We calculate gap between filled and empty levels and maximum atomic spin moment for 7 point defects in crystals that contain sulfur with r2SCAN+D4, using the unnamed plane-wave code, and list them below. All structures were relaxed with r2SCAN before these calculations.

| crystal | crystal structure | defect | gap between filled and empty levels (eV) | max. spin moment of an atom (μB) |
|---|---|---|---|---|
| Mg2InAgS4 | I-42m | 5% Bi | 0.731 | 0.31 |
| Li3PS4 | I-42m | P-on-S antisite, cell of 32 atoms | 0.635 | 0.28 |
| Li2In2SeS3 | C2 | 16.7% P | 0.593 | 0.45 |
| AgGaS2 | I-42d | As-doped, cell of 32 atoms | 0.460 | 0.23 |
| GaInS2 | – | In vacancy, sheet, cell of 35 atoms | 0.139 | 0.22 |
| Ga2Ag2Te3S | C2 | As-doped, cell of 32 atoms | 0.112 | 0.27 |
| CuBS2 | I-42d | Br-doped, cell of 32 atoms | 0.030 | 0.19 |

As a rule, where the gap between filled and empty levels is larger, the maximum atomic spin moment is larger too. Exceptions exist, among them Mg2InAgS4 with 5% Bi and Li2In2SeS3 with 16.7% P. The gap between filled and empty levels of Mg2InAgS4 with 5% Bi is larger (0.731 eV versus 0.593 eV), while its maximum atomic spin moment is smaller (0.31 μB versus 0.45 μB). Of all entries, Br-doped CuBS2 shows the smallest gap between filled and empty levels, 0.030 eV, and Mg2InAgS4 with 5% Bi the largest gap between filled and empty levels, 0.731 eV. Splitting the table gives a mean gap between filled and empty levels of 0.237 eV for the 3 crystals that contain gallium and 0.497 eV for the rest.